This table covers 8 films with (110) faces. For each it gives minimum direct gap, ionisation energy and electron affinity, as calculated with PBE using SIESTA. The geometries come from an earlier relaxation with PBEsol.

```
crystal,crystal structure,film,minimum direct gap (eV),ionisation energy (eV),electron affinity (eV)
Sc4AlN5(110),I4/mmm,8.8 Å,0.379,3.36,2.976
LiInSn(110),half-Heusler,4.7 Å,0.663,3.50,3.121
Mg3ZnO4(110),P4/mmm,8.5 Å,3.047,4.64,1.937
ScGa2N3(110),–,"10 Å, Sc at the surface",1.434,2.74,1.308
ZnBe3O4(110),Amm2,5.1 Å,3.328,6.49,3.182
LuNbO4(110),I4_1/amd,10.1 Å,3.688,7.23,3.540
Ca3CdO4(110),P4/mmm,11.9 Å,2.283,3.77,1.753
AlSb(110),zinc blende,10.9 Å,1.169,4.67,4.173
```

The minimum direct gap is largest for LuNbO4(110) (3.688 eV) and smallest for Sc4AlN5(110) (0.379 eV). Most pairs of crystals follow one pattern. The one with the higher ionisation energy also has the larger minimum direct gap. One exception is LiInSn(110) against ScGa2N3(110). LiInSn(110) has the higher ionisation energy (3.50 eV against 2.74 eV), but its minimum direct gap is smaller: 0.663 eV against 1.434 eV. Mg3ZnO4(110) and AlSb(110) have nearly the same ionisation energy, 4.64 eV and 4.67 eV. Their minimum direct gap differs clearly, 3.047 eV against 1.169 eV.